### Crystals of space group Cmc2_1 that contain nitrogen: mean nearest-neighbour distance, band gap and effective electron mass

The table lists the mean nearest-neighbour distance, band gap and effective electron mass of 8 crystals of space group Cmc2_1 that contain nitrogen, all calculated with r2SCAN in VASP.

```
crystal  mean nearest-neighbour distance (Å)  band gap (eV)  electron mass (mₑ)
AuSi2N3                                 1.81            2.1                1.29
Zr3N2O3                                 2.08            3.2                1.33
Si2N2O                                  1.66            5.6                0.46
Mg2PN3                                  1.78            4.4                0.40
AlB2N3                                  1.61            5.0                0.84
ScIn2N3                                 2.12            1.9                0.36
Ti2N2O                                  1.85            2.4                0.93
Ge3N2O3                                 1.86            1.9                0.23
```

The mean nearest-neighbour distance ranges from 1.61 Å for AlB2N3 up to 2.12 Å for ScIn2N3. The band gap and the mean nearest-neighbour distance largely run against each other: a larger band gap usually comes with a smaller mean nearest-neighbour distance. One exception is Zr3N2O3, which has a larger band gap than AuSi2N3 (3.2 eV against 2.1 eV) but a larger mean nearest-neighbour distance (2.08 Å against 1.81 Å).